The degree of spin polarisation near the Fermi level, density, volume per atom and net spin moment per atom shown below were computed for 9 crystals of space group P-3m1 using r2SCAN in the unnamed plane-wave code.

\begin{tabular}{lrrrr}
\hline
crystal & degree of spin polarisation (\%) & density (g/cm³) & volume per atom (Å³) & net moment per atom (μB) \\
\hline
AlCo2 & 34 & 7.0 & 11.451 & 0.96 \\
MnCu2N2 & 44 & 7.2 & 9.636 & 0.57 \\
CrAg2O2 & 85 & 7.6 & 13.023 & 0.55 \\
MnAg2N2 & 39 & 8.3 & 11.880 & 0.52 \\
LiVS2 & 100 & 3.2 & 15.941 & 0.50 \\
VCuS2 & 99 & 4.9 & 15.221 & 0.50 \\
Na2MnN2 & 32 & 3.1 & 13.939 & 0.49 \\
CdCu2SnO4 & 65 & 6.1 & 14.407 & 0.07 \\
HfCdCu2O4 & 16 & 7.1 & 14.042 & 0.02 \\
\hline
\end{tabular}

On the whole, the volume per atom is smaller where the net spin moment per atom is larger, although the trend is not strict. An example of an exception is provided by LiVS2 and HfCdCu2O4. The net spin moment per atom is larger for LiVS2 (0.50 μB) than for HfCdCu2O4 (0.02 μB), but the volume per atom is larger for LiVS2, at 15.941 Å³ against 14.042 Å³. The 3 crystals that contain oxygen have a mean net spin moment per atom of 0.21 μB, compared with 0.59 μB for the rest.